**Computed volume per atom and density for crystals that contain aluminium**

This table lists the volume per atom and density of 15 crystals that contain aluminium, calculated with PBEsol in VASP 6.6.1. Unlike the other columns, the mean atomic mass is simply worked out from each formula.

```
crystal,volume per atom (Å³),density (g/cm³),mean atomic mass (u)
Al4PN3 (Pm-3m),10.404,3.6,22.62
Zn2AlInO5 (P6_3/mmc),11.408,5.7,39.17
MnAlRu2 (Heusler),12.845,9.2,71.02
AlCuAg (Imm2),14.127,7.8,66.13
Al3Pt (Cu3Au type),14.844,7.7,69.01
CsAlF4 (P4/mmm),14.925,4.4,39.31
AlW (Cmcm),15.037,11.6,105.41
AlW2Mo3 (Pm),15.350,12.3,113.75
Ti3Ta2Al11 (P4mm),15.625,5.3,50.14
ZrAlPd2 (Heusler),16.273,8.4,82.76
Nb12Al3In (Pmmm),17.277,7.9,81.91
MgAl (Imma),18.980,2.2,25.64
YAl2Ga2InAs6 (Cm),25.236,4.6,70.56
Al2Tl2SbAsP2 (Pm),26.179,5.7,90.17
AlIn5Sb6 (P3m1),33.736,5.5,110.97
```

The highest density in the table belongs to AlW2Mo3, at 12.3 g/cm³, and the lowest density belongs to MgAl, at 2.2 g/cm³. There is a general tendency here: the density is mostly higher where the mean atomic mass is higher. Compare AlIn5Sb6 with MnAlRu2. Although the mean atomic mass of AlIn5Sb6 is higher (110.97 u against 71.02 u), its density is lower, at 5.5 g/cm³ against 9.2 g/cm³. AlIn5Sb6 has the heavier atoms but is still the less dense of the two. Its atoms take up more room, at 33.736 Å³ each compared with 12.845 Å³ for MnAlRu2. Because density is mean atomic mass divided by volume per atom, that is enough to put AlIn5Sb6 behind. The mean atomic mass hardly tells MnAlRu2 and YAl2Ga2InAs6 apart (71.02 u against 70.56 u). The density does, with 9.2 g/cm³ against 4.6 g/cm³.

Some of these crystals exist only on paper, and calculations of this kind can't say whether all of them can be made.